### Computed surface energy, work function and mean nearest-neighbour distance for films with (110) faces

Below are 11 films with (110) faces with their surface energy, work function and mean nearest-neighbour distance, each calculated with r2SCAN using the unnamed code.

| crystal | crystal structure | film | surface energy (J/m²) | work function (eV) | mean nearest-neighbour distance (Å) |
|---|---|---|---|---|---|
| Al5Ni2PtRu2(110) | P4/mmm | 4.3 Å | 2.0 | 4.846 | 2.48 |
| Sr2SnBiP2(110) | P4mm | 6.3 Å | 0.4 | 3.816 | 2.68 |
| ZrPtSn(110) | half-Heusler | 6.8 Å | 1.9 | 4.206 | 2.70 |
| Li2GaAu(110) | F-43m | 8.7 Å | 0.9 | 3.916 | 2.60 |
| NiCu(110) | P4/mmm | 6.9 Å | 2.2 | 4.834 | 2.43 |
| SrZn2Ag(110) | P4/mmm | 9.7 Å | 0.4 | 2.933 | 2.80 |
| ZrN(110) | rock salt | 19.3 Å | 2.8 | 2.777 | 2.24 |
| Al3Ni2Au3(110) | P4mm | 9.2 Å | 0.9 | 4.709 | 2.53 |
| BeNi(110) | CsCl type | 5.5 Å | 2.5 | 5.088 | 2.21 |
| TiTaSi4(110) | F222 | 8.3 Å | 2.6 | 4.208 | 2.51 |
| YBi(110) | rock salt | 11.0 Å | 1.0 | 3.872 | 3.11 |

As a rule, the mean nearest-neighbour distance is smaller where the surface energy is higher, with some exceptions. The trend does not hold for YBi(110) and Sr2SnBiP2(110). With 1.0 J/m² against 0.4 J/m², YBi(110) has the higher surface energy, and still its mean nearest-neighbour distance, at 3.11 Å, is larger than that of Sr2SnBiP2(110), at 2.68 Å. The mean nearest-neighbour distance is largest for YBi(110), with 3.11 Å, and smallest for BeNi(110), with 2.21 Å.